Computed mean nearest-neighbour distance and density of crystals of three elements

This table collects calculated mean nearest-neighbour distance and density for 11 crystals of three elements. The method throughout is PBEsol, and the program is VASP. The mean atomic mass needs no calculation of this kind, since it is fixed by the formula of each crystal.

```json
[
  {"crystal": "LiGd3Ag4 (Im-3m)", "mean atomic mass (u)": 114, "mean nearest-neighbour distance (Å)": 3.0692, "density (g/cm³)": 8.49},
  {"crystal": "LuIn2Si (P4/mmm)", "mean atomic mass (u)": 108, "mean nearest-neighbour distance (Å)": 2.9842, "density (g/cm³)": 8.56},
  {"crystal": "TaNbSb2 (Cm)", "mean atomic mass (u)": 129, "mean nearest-neighbour distance (Å)": 2.7721, "density (g/cm³)": 10.38},
  {"crystal": "Hf2MnCo (P4/mmm)", "mean atomic mass (u)": 118, "mean nearest-neighbour distance (Å)": 2.6819, "density (g/cm³)": 13.08},
  {"crystal": "Mg3CdSe4 (Amm2)", "mean atomic mass (u)": 63, "mean nearest-neighbour distance (Å)": 2.5668, "density (g/cm³)": 3.73},
  {"crystal": "LiInSe (C2/m)", "mean atomic mass (u)": 67, "mean nearest-neighbour distance (Å)": 2.5356, "density (g/cm³)": 4.29},
  {"crystal": "Al3AsP2 (P-3m1)", "mean atomic mass (u)": 36, "mean nearest-neighbour distance (Å)": 2.5264, "density (g/cm³)": 3.62},
  {"crystal": "Al5Co3Cu4 (Cmm2)", "mean atomic mass (u)": 47, "mean nearest-neighbour distance (Å)": 2.3424, "density (g/cm³)": 6.13},
  {"crystal": "Al5As2N3 (I-4m2)", "mean atomic mass (u)": 33, "mean nearest-neighbour distance (Å)": 2.0349, "density (g/cm³)": 3.77},
  {"crystal": "FeCoB2 (Amm2)", "mean atomic mass (u)": 34, "mean nearest-neighbour distance (Å)": 1.9576, "density (g/cm³)": 7.41},
  {"crystal": "NiSO4 (Cmcm)", "mean atomic mass (u)": 26, "mean nearest-neighbour distance (Å)": 1.5679, "density (g/cm³)": 4.09}
]
```

As a rule, crystals with a higher mean atomic mass also have a larger mean nearest-neighbour distance, though the tendency is not strict. One exception is TaNbSb2. Its mean atomic mass is higher than that of LiGd3Ag4 (129 u against 114 u), yet its mean nearest-neighbour distance is smaller (2.7721 Å against 3.0692 Å).

Comparing Hf2MnCo with LuIn2Si gives one more exception: Hf2MnCo has a higher mean atomic mass, 118 u against 108 u, yet a smaller mean nearest-neighbour distance, 2.6819 Å against 2.9842 Å. The largest mean nearest-neighbour distance in the table belongs to LiGd3Ag4 (3.0692 Å). The smallest mean nearest-neighbour distance belongs to NiSO4 (1.5679 Å).